The distance to the site's neighbours, maximum atomic spin moment and change in volume per atom shown here for 10 point defects in crystals that contain tungsten are calculated values. The unnamed code was used, with r2SCAN as the method.

```
crystal	crystal structure	defect	mean distance to neighbours (Å)	max. spin moment of an atom (μB)	change in volume (%)
WMoO6	P4mm	N-doped, cell of 32 atoms	1.79	0.49	0.3
WO3	P4/ncc	25% Rh	1.88	0.99	-2.3
GaCuW2O8	P2	6.25% N	1.92	0.46	0.1
ZnWO4	P2/c	Ti-doped, cell of 24 atoms	1.98	0.35	-0.5
MgWO4	P2/c	12.5% Cu	2.08	0.72	-0.1
BaWO4	I4_1/a	P-doped, cell of 24 atoms	2.27	0.41	5.0
CaWO4	I4_1/a	Sc-doped, cell of 48 atoms	2.27	0.19	-2.7
Co3W	P6_3/mmc	Nb-doped, cell of 24 atoms	2.56	0.68	0.2
SrWO4	I4_1/a	K-doped, cell of 24 atoms	2.70	0.09	2.0
Pt2WMo	Pmm2	Mn-doped, cell of 32 atoms	2.79	3.81	-0.2
```

Between distance to the site's neighbours and change in volume per atom, no clear connection can be made out for these crystals. Of all crystals in the table, N-doped WMoO6 has the smallest distance to the site's neighbours (1.79 Å) and Mn-doped Pt2WMo the largest (2.79 Å).